# Crystals of three elements: density of states near the Fermi level and net spin moment per atom

The table below gives the density of states near the Fermi level and net spin moment per atom of 12 crystals of three elements, calculated with LDA in Quantum ESPRESSO 7.5. The structures used here had already been relaxed with another method, r2SCAN. The mean atomic mass in the table is not a calculated result. It follows directly from the chemical formula.

```
crystal                    DOS within 0.2 eV of the Fermi level (states/eV per atom)  mean atomic mass (u)  net moment per atom (μB)
FePdTe2 (P-3m1)                                                                1.348                104.37                      0.64
TiAlCu2 (P4/mmm)                                                               0.855                 50.49                      0.00
BiFeO3 (cubic perovskite)                                                      0.520                 62.56                      0.60
Rb2CoF6 (Fm-3m)                                                                0.895                 38.21                      0.11
TiTaO4 (I-4m2)                                                                 0.752                 48.80                      0.12
Ca2VO4 (I4/mmm)                                                                0.329                 27.87                      0.11
TiCoGe (P-62m)                                                                 0.934                 59.81                      0.00
Fe3CoB4 (Pm)                                                                   0.701                 33.71                      0.43
ZrVN2 (P4/mmm)                                                                 0.814                 42.55                      0.18
Co6WMo (P-6m2)                                                                 0.939                 79.17                      0.15
VPb2O4 (I4/mmm)                                                                0.323                 75.62                      0.12
BaCrO3 (cubic perovskite)                                                      0.785                 47.46                      0.38
```

For this set of crystals, mean atomic mass and net spin moment per atom appear to be unrelated.